**Crystals that contain sulfur: longitudinal speed of sound and mean nearest-neighbour distance**

For 6 crystals that contain sulfur, we compute the longitudinal speed of sound and mean nearest-neighbour distance with PBE+D3(BJ), using the unnamed plane-wave code, and collect the results in the table below.

\begin{tabular}{lrrr}
\hline
crystal & structure & longitudinal speed of sound (km/s) & mean nearest-neighbour distance (Å) \\
\hline
Sb4Te3S3 & C2/m & 3.3 & 2.770 \\
YBiS2O & P4/nmm & 4.4 & 2.463 \\
ScInCS & P3m1 & 4.7 & 2.213 \\
As4Te3S3 & R3m & 3.7 & 2.690 \\
ScInSiS & P3m1 & 4.7 & 2.560 \\
ZrHf2Te2S4 & C2/m & 3.2 & 2.608 \\
\hline
\end{tabular}

If we split the table, the 3 crystals that contain tellurium reach a mean longitudinal speed of sound of 3.4 km/s, and the rest reach 4.6 km/s. As a rule, the table shows a lower longitudinal speed of sound for crystals whose mean nearest-neighbour distance is larger. Sb4Te3S3 does not follow this trend. Its mean nearest-neighbour distance is larger than that of ZrHf2Te2S4 (2.770 Å against 2.608 Å), but its longitudinal speed of sound is higher (3.3 km/s against 3.2 km/s).